# Calculated layer spacing, interlayer binding energy and mean nearest-neighbour distance of sheets that contain iodine

Using PBE+D3(BJ) in Quantum ESPRESSO, we calculated the layer spacing, interlayer binding energy and mean nearest-neighbour distance of 6 sheets that contain iodine, and the results are collected in the table below.

| crystal | form | layer spacing (Å) | binding energy of the two layers (J/m²) | mean nearest-neighbour distance (Å) |
|---|---|---|---|---|
| PbI2 | parallel, I over I | 7.90 | 0.12 | 3.24 |
| CdI2 | parallel, I over a deeper I | 6.85 | 0.22 | 3.00 |
| Cd2AsI | turned 180°, I over As | 7.89 | 0.20 | 2.69 |
| Zn2PI | parallel, I over P | 7.56 | 0.23 | 2.41 |
| Al2GeI2 | turned 180°, I over I | 10.55 | 0.19 | 2.74 |
| CuI | parallel, I over I | 7.73 | 0.23 | 2.59 |

The mean nearest-neighbour distance and the interlayer binding energy pull in opposite directions for most of these crystals, a larger mean nearest-neighbour distance generally coming with a lower interlayer binding energy. One pair that breaks the pattern is CdI2 and Cd2AsI. Although CdI2 has a larger mean nearest-neighbour distance (3.00 Å, compared with 2.69 Å for Cd2AsI), its interlayer binding energy is higher (0.22 J/m², compared with 0.20 J/m²).